## The mean nearest-neighbour distance and band gap of films that contain zinc from calculations

We use VASP 6.6.1 with PBE to calculate the mean nearest-neighbour distance and band gap of 11 films that contain zinc. The table shows the results.

| crystal | crystal structure | film | mean nearest-neighbour distance (Å) | band gap (eV) |
|---|---|---|---|---|
| CaZn2Sb2(10-11) | P-3m1 | 6.9 Å | 2.7523 | 0.554 |
| ZnCdTe2(11-20) | R3m | 4.5 Å | 2.6529 | 2.096 |
| ZnAl4Pd(100) | I422 | 9.3 Å | 2.5400 | 0.000 |
| ZnCo(10-10) | NiAs type | 6.8 Å | 2.4534 | 0.000 |
| ZnSe(110) | zinc blende | 8.1 Å | 2.4298 | 1.841 |
| ZnIr2Si2(0001) | P-3m1 | 16.5 Å | 2.4282 | 0.000 |
| ZnS(10-10) | wurtzite | 6.7 Å | 2.2725 | 2.354 |
| ZnBi2O6(001) | P4_2/mnm | 14.9 Å | 2.0898 | 0.000 |
| Zn3SO2(100) | Imm2 | 5.2 Å | 1.9868 | 1.862 |
| ZnGeN2(10-10) | R-3m | 5.2 Å | 1.9349 | 0.000 |
| Mg5ZnO6(10-10) | P31m | 5.0 Å | 1.9328 | 2.448 |

Sorting the crystals by mean nearest-neighbour distance does not bring the band gap into any clear order. With a mean nearest-neighbour distance of 1.9349 Å for ZnGeN2(10-10) and 1.9328 Å for Mg5ZnO6(10-10), the two crystals are almost equal in this respect, yet the band gap is 0.000 eV for ZnGeN2(10-10) and 2.448 eV for Mg5ZnO6(10-10).